The table below gives the density and volume per atom of 11 crystals that contain sulfur, calculated with MACE-MPA-0+D3(BJ) in MACE. The mean atomic mass follows from the formula of each crystal and was not calculated.

| crystal | mean atomic mass (u) | density (g/cm³) | volume per atom (Å³) |
|---|---|---|---|
| ZrHfSO (P3m1) | 79.4 | 9.0 | 14.70 |
| CdHg2S3 (P3m1) | 101.6 | 6.5 | 25.84 |
| Mo2Se3S (Pmn2_1) | 76.8 | 6.5 | 19.73 |
| ZrHfSe2S2 (C2/m) | 82.0 | 5.9 | 22.88 |
| InAgTeS (I2_12_12_1) | 95.6 | 5.6 | 28.51 |
| LaSO (Cmce) | 62.3 | 5.4 | 19.10 |
| Sn4Se3S5 (Pm) | 72.7 | 5.2 | 23.40 |
| ZrSiS (P4/nmm) | 50.5 | 5.1 | 16.29 |
| Mg3Cd3TeS5 (P3m1) | 58.2 | 3.8 | 25.18 |
| Ga2SeS4 (C2/m) | 49.5 | 3.7 | 22.40 |
| PS2 (C2/m) | 31.7 | 2.5 | 21.34 |

Of all the crystals listed, ZrHfSO has the highest density (9.0 g/cm³) and PS2 the lowest (2.5 g/cm³). A higher density usually goes with a higher mean atomic mass in this table. This is a tendency, and it has exceptions. A counterexample is Mo2Se3S, which has a higher density than InAgTeS (6.5 g/cm³ against 5.6 g/cm³) and still a mean atomic mass that is lower (76.8 u against 95.6 u). Why is InAgTeS less dense than Mo2Se3S when its atoms are heavier? Its atoms occupy more space (28.51 Å³ against 19.73 Å³ per atom). With density given by mean atomic mass over volume per atom, this difference in volume decides the comparison. The 3 crystals that contain zirconium have a mean density of 6.7 g/cm³. For the others the mean is 4.9 g/cm³.